Calculations with RPBE in VASP provided the electron affinity, band gap and ionisation energy of 7 films that contain arsenic, which are listed in the table below. Structural relaxation preceded these calculations and was performed with PBE.

```
crystal          crystal structure    film  electron affinity (eV)  band gap (eV)  ionisation energy (eV)
AlIn2SbAs2(100)               Imm2   6.5 Å                    4.42            0.4                   4.784
AlGa2As3(100)                 Imm2  10.2 Å                    4.09            0.9                   4.990
GaAs(11-20)               wurtzite  10.1 Å                    3.85            1.2                   5.030
Al2Ga3As5(100)                Imm2   8.1 Å                    3.85            1.2                   5.061
AlGaInAs3(010)                Imm2   4.2 Å                    3.73            1.4                   5.135
BiAsO4(001)                 I4_1/a   5.9 Å                    4.59            2.6                   7.165
PbAs2O6(11-20)               P-31m  10.0 Å                    4.31            2.9                   7.188
```

For most pairs of crystals, the one with the larger band gap also has the higher ionisation energy. A mean ionisation energy of 4.992 eV is found for the 4 crystals that contain aluminium, compared with 6.461 eV for the rest.